### Calculated band gap and ionisation energy for single layers

Below you will find 6 single layers with their band gap and ionisation energy, all of them computed with PBE in GPAW.

```
crystal       band gap (eV)  ionisation energy (eV)
Zr2TiSe3S3            0.367                    5.67
CdCoBr4               0.446                    5.91
GeSn2Sb6Te12          0.643                    4.94
Ge4TeS3               1.240                    4.50
Mo3Te2Se4             1.297                    5.09
In3Se2S               1.472                    6.04
```

Of all the crystals here, In3Se2S has the largest band gap (1.472 eV), while Zr2TiSe3S3 has the smallest (0.367 eV). I don't see a clear connection between the band gap and the ionisation energy in these results.